Table of mean nearest-neighbour distance, surface energy, minimum direct gap and ionisation energy for films with (110) faces

Listed are 16 films with (110) faces with their mean nearest-neighbour distance, surface energy, minimum direct gap and ionisation energy, as calculated in VASP 6.6.1 with PBE.

| crystal | crystal structure | film | mean nearest-neighbour distance (Å) | surface energy (J/m²) | minimum direct gap (eV) | ionisation energy (eV) |
|---|---|---|---|---|---|---|
| BaTe(110) | rock salt | 7.5 Å | 3.484 | 0.539 | 0.90 | 3.600 |
| KCl(110) | CsCl type | 16.3 Å | 3.294 | 0.183 | 4.24 | 5.567 |
| MgPb2Te2Se(110) | I4mm | 6.3 Å | 2.854 | 0.108 | 1.49 | 4.593 |
| ZnTe(110) | zinc blende | 17.5 Å | 2.648 | 0.245 | 1.42 | 5.176 |
| BaSrCl2F2(110) | Imma | 4.3 Å | 2.616 | 0.233 | 5.57 | 7.472 |
| ScCoTe(110) | half-Heusler | 10.7 Å | 2.529 | 1.135 | 0.15 | 3.533 |
| AlAs(110) | zinc blende | 12.2 Å | 2.463 | 0.711 | 1.62 | 5.323 |
| ZnSe(110) | zinc blende | 6.1 Å | 2.433 | 0.340 | 1.91 | 5.708 |
| ZnSiP2(110) | I-42d | 17.2 Å | 2.277 | 0.813 | 1.15 | 5.533 |
| YScN2(110) | P4/mmm | 4.7 Å | 2.195 | 0.903 | 0.41 | 2.843 |
| InN(110) | zinc blende | 8.9 Å | 2.142 | 1.270 | 0.48 | 5.191 |
| Mg2ZnCdO4(110) | P4mm | 6.6 Å | 2.101 | 0.563 | 1.67 | 4.900 |
| MgO(110) | rock salt | 6.0 Å | 2.010 | 2.119 | 1.93 | 4.735 |
| Li2O(110) | antifluorite | 13.1 Å | 1.971 | 0.925 | 3.44 | 4.876 |
| AlN(110) | zinc blende | 4.7 Å | 1.830 | 2.322 | 2.10 | 5.157 |
| SiGeO4(110) | I4_1md | 8.7 Å | 1.778 | 0.806 | 2.79 | 8.390 |

The highest surface energy was found for AlN(110), at 2.322 J/m². The lowest surface energy was that of MgPb2Te2Se(110), at 0.108 J/m². On the whole, a higher surface energy went with a smaller mean nearest-neighbour distance in this table.

The comparison of ScCoTe(110) with Mg2ZnCdO4(110) ran the other way. With 1.135 J/m² against 0.563 J/m², ScCoTe(110) had the higher surface energy, yet its mean nearest-neighbour distance of 2.529 Å was larger than the 2.101 Å of Mg2ZnCdO4(110). Averaged over the 3 crystals that contain nitrogen, the surface energy was 1.498 J/m². For the rest it was 0.671 J/m².